Computed surface energy and mean nearest-neighbour distance of films that contain lithium

Below are surface energy and mean nearest-neighbour distance of 10 films that contain lithium. They come from r2SCAN calculations run in the unnamed code.

| crystal | crystal structure | film | surface energy (J/m²) | mean nearest-neighbour distance (Å) |
|---|---|---|---|---|
| Li7Sn2(100) | Cmmm | 9.7 Å | 0.5 | 2.7102 |
| LiCuS(11-20) | P6_3/mmc | 9.7 Å | 0.6 | 2.2934 |
| Li2PtSb(110) | F-43m | 4.5 Å | 0.6 | 2.5885 |
| Li2PdO2(010) | Immm | 3.8 Å | 0.7 | 1.9187 |
| LiInO2(100) | I4_1/amd | 4.3 Å | 0.9 | 2.1339 |
| LiNb2O5(010) | Pmmn | 6.1 Å | 1.1 | 1.8833 |
| LiGeBO4(100) | I-4 | 9.0 Å | 1.7 | 1.5639 |
| LiTiO2(11-20) | R-3m | 5.8 Å | 1.9 | 1.9287 |
| LiAlO2(11-20) | R-3m | 11.2 Å | 2.3 | 1.8890 |
| LiC6(10-10) | P6/mmm | 11.2 Å | 4.0 | 1.5083 |

On the whole, the surface energy drops as the mean nearest-neighbour distance rises. The tendency does not hold for LiTiO2(11-20) and LiNb2O5(010). LiTiO2(11-20) has a larger mean nearest-neighbour distance (1.9287 Å vs. 1.8833 Å). Its surface energy is nonetheless higher (1.9 J/m² vs. 1.1 J/m²). A further exception is LiAlO2(11-20) compared with LiGeBO4(100). The mean nearest-neighbour distance of LiAlO2(11-20) is larger: 1.8890 Å versus 1.5639 Å. Its surface energy is still higher: 2.3 J/m² versus 1.7 J/m². For the mean nearest-neighbour distance, LiC6(10-10) marks the low end of the table and Li7Sn2(100) the high end.